The table lists the density of states near the Fermi level, distance to the site's neighbours and change in volume per atom of 6 point defects in crystals that contain molybdenum, calculated with PBEsol in VASP.

<table>
<tr><th>crystal</th><th>crystal structure</th><th>defect</th><th>DOS within 0.4 eV of the Fermi level (states/eV per atom)</th><th>mean distance to neighbours (Å)</th><th>change in volume (%)</th></tr>
<tr><td>Cr2Mo2CN3</td><td>P3m1</td><td>12.5% V</td><td>0.4</td><td>2.06</td><td>0.48</td></tr>
<tr><td>MoC</td><td>WC type</td><td>25% Fe</td><td>0.3</td><td>2.13</td><td>−5.63</td></tr>
<tr><td>ReMoTe2S2</td><td>Imm2</td><td>12.5% P</td><td>0.5</td><td>2.37</td><td>−0.16</td></tr>
<tr><td>MoN</td><td>P6_3mc</td><td>12.5% Se</td><td>0.4</td><td>2.39</td><td>8.74</td></tr>
<tr><td>TiMoP</td><td>Pmn2_1</td><td>12.5% W</td><td>0.6</td><td>2.65</td><td>−0.02</td></tr>
<tr><td>IrMo3</td><td>Pm-3n</td><td>25% Pt</td><td>1.1</td><td>2.77</td><td>0.24</td></tr>
</table>

Among the crystals listed, IrMo3 with 25% Pt has the highest density of states near the Fermi level (1.1 states/eV per atom) and MoC with 25% Fe the lowest (0.3 states/eV per atom). The table shows a tendency for distance to the site's neighbours and density of states near the Fermi level to increase together: where the distance to the site's neighbours is larger, the density of states near the Fermi level is mostly higher. The tendency does not hold for MoC with 25% Fe compared with Cr2Mo2CN3 with 12.5% V. Although the distance to the site's neighbours of MoC with 25% Fe is larger, 2.13 Å as opposed to 2.06 Å, its density of states near the Fermi level of 0.3 states/eV per atom is lower than the 0.4 states/eV per atom of Cr2Mo2CN3 with 12.5% V.